## Table of minimum direct gap and energy above the bulk for sheets that contain sulfur

We calculated the minimum direct gap and energy above the bulk of 8 sheets that contain sulfur with PBE+D3, using SIESTA 5.4.2. The table collects the results.

| crystal | form | minimum direct gap (eV) | energy above the bulk (J/m²) |
|---|---|---|---|
| Sb4SeS5 | 3 layers | 0.24 | 0.35 |
| LaBiS2O | 2 layers | 0.67 | 0.75 |
| Sb2TeSeS | 2 layers | 0.39 | 0.52 |
| Sn4Se3S5 | single layer | 1.03 | 0.37 |
| Ga2In2Se3S | single layer | 1.72 | 0.30 |
| SiS2 | single layer | 3.31 | 0.29 |
| Sb2S3 | single layer | 1.08 | 0.38 |
| GaS | single layer | 2.72 | 0.34 |

Crystals with a higher energy above the bulk mostly have a smaller minimum direct gap. Compare LaBiS2O and Sb4SeS5. The energy above the bulk of LaBiS2O is higher, 0.75 J/m² against 0.35 J/m², but its minimum direct gap is larger: 0.67 eV against 0.24 eV. The energy above the bulk ranges from 0.29 J/m² for SiS2 up to 0.75 J/m² for LaBiS2O.